Volume per atom, density and formation energy in crystals that contain lanthanum, calculated values

For 14 crystals that contain lanthanum, the table gives the volume per atom, density and formation energy as calculated with r2SCAN using the unnamed code. The column of mean atomic mass is taken from the formula of each crystal.

```
crystal      structure  volume per atom (Å³)  density (g/cm³)  mean atomic mass (u)  formation energy (eV/atom)
LaC6             Pm-3m                  10.7              4.7                    30                        1.86
La2AlRuO6        Fm-3m                  11.6              7.2                    50                       -2.92
La2AlRuO6       P4/mmm                  11.7              7.1                    50                       -2.92
Sr3LaSi8           R32                  23.1              3.7                    52                       -0.44
NaLaPb2O6       P4/mmm                  14.9              7.5                    67                       -1.70
La2MoO2         I4/mmm                  22.9              5.9                    81                       -1.82
LaLuRh6B4       P6/mmm                  13.3             10.2                    81                       -0.74
La3MgO           Pm-3m                  26.9              5.6                    91                       -1.32
La2NiSe4        I4/mmm                  24.7              6.3                    93                       -1.68
La2Ga5In5Ni      I-4m2                  23.0              7.0                    97                       -0.37
La4Sn3PbO4        I4mm                  23.7              6.9                    99                       -2.36
La3Te2S         I4/mmm                  31.5              6.2                   117                       -1.99
La2SbTe3        P4/nmm                  32.0              6.8                   130                       -1.55
La7Ir3          P6_3mc                  29.5              8.7                   155                       -0.64
```

Across these crystals, the density gives no clear guide to the formation energy. The density hardly separates La2Ga5In5Ni from La4Sn3PbO4 (7.0 g/cm³ against 6.9 g/cm³), while the formation energy does (-0.37 eV/atom against -2.36 eV/atom).